Crystals that contain gold and their density, formation energy and minimum direct gap

The density, formation energy and minimum direct gap shown here for 6 crystals that contain gold were obtained by calculation, with PBE as the method and VASP as the program.

```
crystal      structure  density (g/cm³)  formation energy (eV/atom)  minimum direct gap (eV)
LiAuTe            Fddd             6.81                     −0.5246                      1.7
LaAuTe2           R-3m             7.93                     −0.7849                      1.2
Al2Au2TeSe3         C2             6.38                     −0.4413                      0.9
Rb5AuSb2          R-3m             4.24                     −0.4488                      0.8
CsAuBr3         I4/mmm             5.09                     −0.9963                      0.8
Na2AuP            Cmcm             5.14                     −0.4919                      0.4
```

The density spans from 4.24 g/cm³ for Rb5AuSb2 up to 7.93 g/cm³ for LaAuTe2. There is a tendency here: where the density is higher, the minimum direct gap is mostly larger as well. One exception is Na2AuP compared with Rb5AuSb2. Although the density of Na2AuP is higher, at 5.14 g/cm³ against 4.24 g/cm³, its minimum direct gap of 0.4 eV is smaller than the 0.8 eV of Rb5AuSb2.

It is usual for PBE to give slightly larger volumes than measured. The densities are then slightly too low.